Ionisation energy, band gap and electron affinity across a set of films with (11-20) faces

Here we look at 14 films with (11-20) faces. For each one, the ionisation energy, band gap and electron affinity were computed with PW91, using SIESTA, and the results are collected in the table. The structures used here were relaxed beforehand with PBE, another method.

```
crystal            crystal structure             film  ionisation energy (eV)  band gap (eV)  electron affinity (eV)
BaCuP(11-20)                P6_3/mmc            6.3 Å                   2.807           0.34                     2.5
Al3GaInAs5(11-20)                R3m            6.2 Å                   5.183           0.43                     4.7
CaHCl(11-20)                P6_3/mmc            3.8 Å                   5.463           3.11                     2.4
NaHClF(11-20)                    R3m           10.2 Å                   6.797           4.93                     1.9
Si2GeC(11-20)                    R3m            3.6 Å                   4.878           0.84                     4.0
AlGaAsN(11-20)                  P3m1            5.4 Å                   5.046           0.51                     4.5
Cd5Te2Se2S(11-20)                R3m            6.7 Å                   5.577           1.59                     4.0
Si5Ge(11-20)                    P3m1  5.9 Å, H-capped                   4.888           1.54                     3.3
Al2BAs3(11-20)                  P3m1            3.8 Å                   5.359           1.62                     3.7
ZnBeO2(11-20)                   P3m1            4.5 Å                   6.137           2.78                     3.4
AlInSbAs(11-20)                  R3m            8.7 Å                   4.812           0.98                     3.8
Zn5SeS4(11-20)                   R3m            5.8 Å                   6.055           2.62                     3.4
ScAlInN3(11-20)                 P3m1            7.9 Å                   3.930           0.34                     3.6
LiO(11-20)                  P6_3/mmc            7.9 Å                   4.558           1.77                     2.8
```

Sort the rows by ionisation energy and the band gap mostly climbs along with it, so a higher ionisation energy usually means a larger band gap. Al3GaInAs5(11-20) and LiO(11-20) run against this tendency. Al3GaInAs5(11-20) has the higher ionisation energy of the two (5.183 eV and 4.558 eV), while its band gap is smaller (0.43 eV and 1.77 eV). Of all the crystals listed, NaHClF(11-20) has the highest ionisation energy and BaCuP(11-20) the lowest ionisation energy, with 6.797 eV and 2.807 eV.